A table of lattice parameter a and formation energy for crystals with the rock-salt structure

The lattice parameter a and formation energy of 10 crystals with the rock-salt structure fill the table below. None of these numbers is measured. CP2K 2026.2 computes them all with PBE+D3(BJ).

```
crystal	a (Å)	formation energy (eV/atom)
SnP	5.555	-0.070
CsH	6.353	-0.226
RbH	5.946	-0.238
NaH	4.721	-0.267
KH	5.579	-0.276
CdSe	5.669	-0.509
LaAs	6.135	-1.580
RbI	7.359	-1.823
BaO	5.556	-2.609
MgO	4.249	-2.747
```

The formation energies scatter without a clear trend when we order the crystals by lattice parameter a.